# Table of density, band gap and mean nearest-neighbour distance for crystals that contain arsenic

Here 8 crystals that contain arsenic are listed with density, band gap and mean nearest-neighbour distance. These values were calculated in GPAW 26.7.0 with r2SCAN+D3(BJ). The mean atomic mass is taken from the formula, not from the calculations. These results say nothing about whether each crystal can be synthesized. Some of the crystals exist only on paper.

| crystal | structure | density (g/cm³) | band gap (eV) | mean atomic mass (u) | mean nearest-neighbour distance (Å) |
|---|---|---|---|---|---|
| Al3BAs2P2 | P3m1 | 3.3 | 0.979 | 38 | 2.25 |
| Al2BAs2P | I-4m2 | 3.6 | 1.091 | 41 | 2.26 |
| AlAs | wurtzite | 3.7 | 2.126 | 51 | 2.45 |
| SbAsI3Cl3 | P3 | 3.8 | 2.882 | 85 | 2.51 |
| Al5GaAs6 | Pmm2 | 4.0 | 1.775 | 55 | 2.45 |
| AsI3 | P6_3 | 4.6 | 2.213 | 114 | 2.60 |
| Ga3AlAs4 | P-43m | 4.9 | 1.407 | 67 | 2.45 |
| In2AsP | P-4m2 | 5.2 | 0.603 | 84 | 2.57 |

The mean nearest-neighbour distance ranges from 2.25 Å for Al3BAs2P2 to 2.60 Å for AsI3. The table shows a tendency. As the mean nearest-neighbour distance grows, the mean atomic mass mostly grows as well. The tendency fails for In2AsP and SbAsI3Cl3. The mean nearest-neighbour distance is 2.57 Å for In2AsP and 2.51 Å for SbAsI3Cl3. The mean atomic mass is 84 u for In2AsP and 85 u for SbAsI3Cl3, so that of In2AsP is lower.